Below are 6 crystals with the half-Heusler structure that contain tellurium with their band gap, density and mean nearest-neighbour distance. All values were calculated with PBE using VASP.

```
crystal,band gap (eV),density (g/cm³),mean nearest-neighbour distance (Å)
TiRuTe,0.76,7.96,2.66
KNaTe,2.02,2.63,3.39
LaCoTe,0.63,7.70,2.84
ScCoTe,0.88,6.91,2.62
TiOsTe,0.41,10.34,2.67
TiFeTe,0.98,7.56,2.55
```

Where the density is higher, the band gap is mostly smaller. Compare TiRuTe with LaCoTe: the density is 7.96 g/cm³ against 7.70 g/cm³, so higher for TiRuTe, while the band gap of TiRuTe is larger, 0.76 eV against 0.63 eV.